Crystals of two elements and their calculated density and minimum direct gap

This table reports calculated density and minimum direct gap for 16 crystals of two elements. The calculations used rSCAN in GPAW 26.7.0.

```
crystal	density (g/cm³)	minimum direct gap (eV)
RbH (rock salt)	2.686	3.2
MgO (P4_2/mnm)	2.716	4.2
KBr (rock salt)	2.776	5.0
MgO (wurtzite)	2.846	4.2
Li2Se (antifluorite)	2.857	4.0
Si3Ge (P-4m2)	3.139	0.9
TiC (zinc blende)	3.803	0.7
SiGe (Ama2)	3.907	0.7
RbF (rock salt)	3.929	6.5
SiGe5 (P3m1)	4.840	0.7
ZnO (wurtzite)	5.742	1.3
GeC (wurtzite)	5.896	3.3
GaN (zinc blende)	5.948	2.2
TlCl (rock salt)	6.053	2.6
ZrO2 (fluorite)	6.274	4.3
PbF2 (fluorite)	7.968	5.0
```

The lowest density in the table is that of RbH (2.686 g/cm³), and the highest density is that of PbF2 (7.968 g/cm³). The table reveals no consistent connection between density and minimum direct gap. With almost equal density, 3.907 g/cm³ for SiGe and 3.929 g/cm³ for RbF, the two crystals still differ markedly in minimum direct gap, at 0.7 eV and 6.5 eV.